### Computed ionisation energy and minimum direct gap across films with (100) faces that contain oxygen

Calculated with HSE06 in VASP, the ionisation energy and minimum direct gap of 13 films with (100) faces that contain oxygen are collected in the table below. The geometries used here were relaxed with PBE in an earlier step.

```
crystal         crystal structure                     film  ionisation energy (eV)  minimum direct gap (eV)
AlGa3O6(100)                    –  12 Å, Al at the surface                    7.96                     4.09
ZrTiO4(100)                 I-4m2                    5.9 Å                    7.69                     4.38
Al2O3(100)                   C2/m                   17.4 Å                    8.13                     6.16
ZrHfO4(100)                  Cmmm                   10.3 Å                    8.02                     4.24
SiO2(100)                P4_12_12                   12.7 Å                    8.35                     3.84
TiSnPb2O6(100)               I4/m                   11.4 Å                    6.69                     3.26
LaVO4(100)               I4_1/amd                   11.3 Å                    8.02                     4.59
HfTiO4(100)                 I-4m2                    3.9 Å                    8.32                     5.61
SrZrO3(100)                  Pnma                    5.9 Å                    6.04                     4.60
GeSnO4(100)               P-42_1m                    7.0 Å                    9.19                     3.13
ScGaO3(100)                  C2/m                   12.7 Å                    7.62                     5.14
Al2CO(100)                   Ima2                    7.9 Å                    5.38                     1.22
AlInO3(100)                  C2/m                   12.8 Å                    7.74                     3.99
```

In this table, the ionisation energy and the minimum direct gap show no clear relation. Of all entries, Al2O3(100) reaches the largest minimum direct gap (6.16 eV) and Al2CO(100) the smallest (1.22 eV).